## Computed change in volume per atom and maximum gap near the Fermi level for a set of arsenic-doped crystals

Each of the 9 arsenic-doped crystals in this table has its change in volume per atom and maximum gap near the Fermi level from a PBEsol calculation run in the unnamed plane-wave code.

```
crystal    crystal structure                                                              defect  change in volume (%)  max. gap near the Fermi level (eV)
ZnCdHgTe3                 P1                                          As-doped, cell of 36 atoms                  -1.5                                 0.3
Cd2SeS                 P-4m2                                          As-doped, cell of 32 atoms                   0.6                                 0.4
GaP                 wurtzite                                          As-doped, cell of 48 atoms                   0.9                                 0.7
Li3P                P6_3/mmc  As-doped, +2% biaxial strain in the (0001) plane, cell of 72 atoms                   0.2                                 0.7
BaZrO3      cubic perovskite                                          As-doped, cell of 40 atoms                   3.2                                 1.2
Bi2O3                   P31c                                          As-doped, cell of 40 atoms                  -1.0                                 1.5
CuPN2                  I-42d                                          As-doped, cell of 40 atoms                   1.5                                 1.7
ZnS                      R3m                                          As-doped, cell of 30 atoms                   0.9                                 1.7
MgSiN2                Pna2_1                                          As-doped, cell of 32 atoms                   5.0                                 2.9
```

No other crystal in the table reaches the maximum gap near the Fermi level of As-doped MgSiN2, 2.9 eV, and none falls below that of As-doped ZnCdHgTe3, 0.3 eV. Where the maximum gap near the Fermi level is larger, the change in volume per atom is usually larger too. One pair that goes against it is As-doped Bi2O3 and As-doped GaP. Although As-doped Bi2O3 has the larger maximum gap near the Fermi level, 1.5 eV compared with 0.7 eV, its change in volume per atom of -1.0 % is smaller than the 0.9 % of As-doped GaP.